### Band gap and surface energy in films with (11-20) faces

Calculations with PBE in Quantum ESPRESSO 7.5 give the band gap and surface energy shown here. The set holds 10 films with (11-20) faces.

```
crystal           crystal structure    film  band gap (eV)  surface energy (J/m²)
Ti2BrN(11-20)                 P-6m2   7.7 Å            0.0                   0.40
AlCoCu(11-20)                  P3m1   6.7 Å            0.0                   1.43
ZnSnN2(11-20)                 P-6m2   7.4 Å            0.0                   0.83
KBiO3(11-20)                   R-3c  12.1 Å            0.0                   0.65
GaAl3N4(11-20)                 R-3m   5.8 Å            0.3                   2.49
Li3As(11-20)                 P6/mmm   4.5 Å            1.1                   0.42
Al3Ga2As5(11-20)                R3m   4.1 Å            1.8                   0.51
Mg2SeS(11-20)                   R3m   8.3 Å            2.9                   0.48
Al2O3(11-20)                    R3m  10.6 Å            3.3                   1.38
MgZrO3(11-20)                   R3c   8.0 Å            3.7                   1.41
```

Compare surface energy with band gap. No clear pattern emerges in this table. By surface energy, AlCoCu(11-20) and MgZrO3(11-20) are almost equal (1.43 J/m² and 1.41 J/m²). By band gap, they are not: 0.0 eV against 3.7 eV.